Using VASP, we computed the formation energy and density of 15 crystals that contain aluminium at the r2SCAN level. The results are listed in the table.

| crystal | structure | formation energy (eV/atom) | density (g/cm³) |
|---|---|---|---|
| AlH3 | Fd-3m | -0.063 | 1.100 |
| LaAlS3 | cubic perovskite | -1.662 | 4.301 |
| Al2Co | I4_1/amd | -0.296 | 4.578 |
| Ti3V3Al2C4 | P-3m1 | -0.791 | 4.709 |
| ScAlCu2O4 | C2/m | -2.423 | 4.799 |
| Al3GaBiAs3 | R3m | -0.372 | 4.860 |
| AlIn2Sb2P | P3m1 | -0.281 | 4.907 |
| AlIn3As3P | P3m1 | -0.422 | 4.944 |
| Sc2Al3InN6 | C2/m | -1.230 | 4.972 |
| Ti2AlCu | P4/mmm | -0.252 | 5.132 |
| Ti2AlCu | Pmmm | -0.245 | 5.143 |
| AlIn6As5N2 | Cm | -0.241 | 5.689 |
| Al3Mo3SiGe2 | C2 | -0.314 | 6.819 |
| LaAl4Bi3O12 | Im-3m | -2.609 | 8.299 |
| Al2PtIr | Heusler | -0.956 | 13.131 |

- The formation energy does not follow the density in any clear way across the table.
- Although the density is almost identical for Ti3V3Al2C4 (4.709 g/cm³) and ScAlCu2O4 (4.799 g/cm³), the formation energy differs markedly, at -0.791 eV/atom and -2.423 eV/atom, respectively.
- The highest density in the table belongs to Al2PtIr (13.131 g/cm³) and the lowest density to AlH3 (1.100 g/cm³).